### Point defects in crystals that contain gold: change in volume per atom, distance to the site's neighbours and density of states near the Fermi level

Using the unnamed code, the change in volume per atom, distance to the site's neighbours and density of states near the Fermi level were calculated at the PBEsol level for 16 point defects in crystals that contain gold, and the values are summarised in the following table.

| crystal | crystal structure | defect | change in volume (%) | mean distance to neighbours (Å) | DOS within 0.4 eV of the Fermi level (states/eV per atom) |
|---|---|---|---|---|---|
| CuAu | P4/mmm | Pt-doped, cell of 32 atoms | -0.489 | 2.70 | 0.28 |
| NiAuSn6Bi2 | C2 | 16.7% In | -0.555 | 3.04 | 0.45 |
| NbAu2 | P6/mmm | 3.12% Pt | -0.291 | 2.83 | 0.39 |
| In3Au2Sn | R-3m | 8.33% Cd | 1.136 | 2.94 | 0.34 |
| LaAu | Cmcm | 8.33% Y, −0.5% biaxial strain in the (001) plane | -0.880 | 3.09 | 0.82 |
| Au | fcc | Sc-doped, cell of 27 atoms | 0.433 | 2.87 | 0.34 |
| Zn6Ni5Au | Pmmm | Al-doped, cell of 24 atoms | 1.954 | 2.60 | 0.38 |
| V2AuPdS4 | P-3m1 | Ta-doped, cell of 32 atoms | 1.758 | 2.39 | 0.39 |
| Ag3Au | I4/mmm | Hg-doped, cell of 32 atoms | 0.577 | 2.90 | 0.27 |
| Cu3Au | Cu3Au type | Pd-doped, cell of 32 atoms | -0.672 | 2.60 | 0.28 |
| AuSn | NiAs type | Cu-doped, cell of 32 atoms | -1.141 | 2.75 | 0.33 |
| Cu5Au3Sn8 | P2/m | 6.25% Ga | -1.188 | 2.67 | 0.34 |
| ThAl2Au2 | P4/nmm | 10% La | 0.300 | 3.37 | 0.46 |
| Au5Sn | R32 | Mo-doped, cell of 24 atoms | -1.756 | 2.85 | 0.43 |
| Ca3Au3Sb2P | P-6 | 16.7% S | -0.861 | 2.94 | 0.16 |
| Mg4Ag3Au | Im-3m | Sn-doped, cell of 32 atoms | 1.000 | 2.90 | 0.29 |

Within this set, the distance to the site's neighbours does not vary with the change in volume per atom in any systematic way. The largest change in volume per atom in the table is that of Al-doped Zn6Ni5Au (1.954 %), and the smallest is that of Mo-doped Au5Sn (-1.756 %).